## Summary of computed elastic constant C11, maximum zone-centre phonon frequency without LO shift and Young's modulus for crystals of space group R3m

Calculations with SevenNet-l3i5+D3(BJ), carried out in SevenNet, gave the elastic constant C11, maximum zone-centre phonon frequency without LO shift and Young's modulus of 16 crystals of space group R3m shown in the table.

| crystal | C11 (GPa) | max. phonon at Γ, no LO shift (cm⁻¹) | Young's modulus (GPa) |
|---|---|---|---|
| ZrSi4C5 | 334.43 | 873.55 | 119.40 |
| LuScO3 | 261.60 | 602.48 | 162.17 |
| ScInO3 | 239.90 | 573.51 | 147.17 |
| Zn3AlGaO6 | 231.89 | 655.64 | 134.74 |
| ZrHfPb2O6 | 228.48 | 792.54 | 148.19 |
| ZnAlTlO4 | 202.91 | 632.35 | 120.69 |
| In2CS | 142.26 | 591.89 | 82.28 |
| CeZrS2O2 | 118.82 | 509.48 | 44.91 |
| AlGaSbAs | 101.36 | 311.93 | 67.41 |
| Al2SeS | 97.81 | 551.65 | 29.13 |
| Mg2PCl | 90.33 | 460.71 | 36.05 |
| Ga3In2SbAs4 | 86.47 | 236.34 | 58.05 |
| AlIn3Sb2P2 | 79.09 | 327.56 | 50.31 |
| Sb2Te2S | 78.59 | 224.78 | 45.60 |
| BiSbTeSe2 | 66.56 | 179.80 | 40.99 |
| Cs2GeI3Cl3 | 22.02 | 282.05 | 12.89 |

The Young's modulus ranged from 12.89 GPa for Cs2GeI3Cl3 to 162.17 GPa for LuScO3. A tendency was seen for the elastic constant C11 to be higher in crystals with a higher Young's modulus. For ZrHfPb2O6 and ZrSi4C5, the relation was reversed: ZrHfPb2O6 had the higher Young's modulus (148.19 GPa, compared with 119.40 GPa), yet its elastic constant C11 (228.48 GPa) was lower than that of ZrSi4C5 (334.43 GPa). Sb2Te2S and Al2SeS also ran counter to the tendency, in that Sb2Te2S had a higher Young's modulus than Al2SeS (45.60 GPa and 29.13 GPa, respectively) but an elastic constant C11 that was lower (78.59 GPa compared with 97.81 GPa). A mean Young's modulus of 126.31 GPa was found for the 6 crystals that contain oxygen, against 54.21 GPa for the others. The crystals ZrSi4C5 and ZnAlTlO4 had nearly the same Young's modulus (119.40 GPa and 120.69 GPa) but clearly different values of elastic constant C11 (334.43 GPa and 202.91 GPa).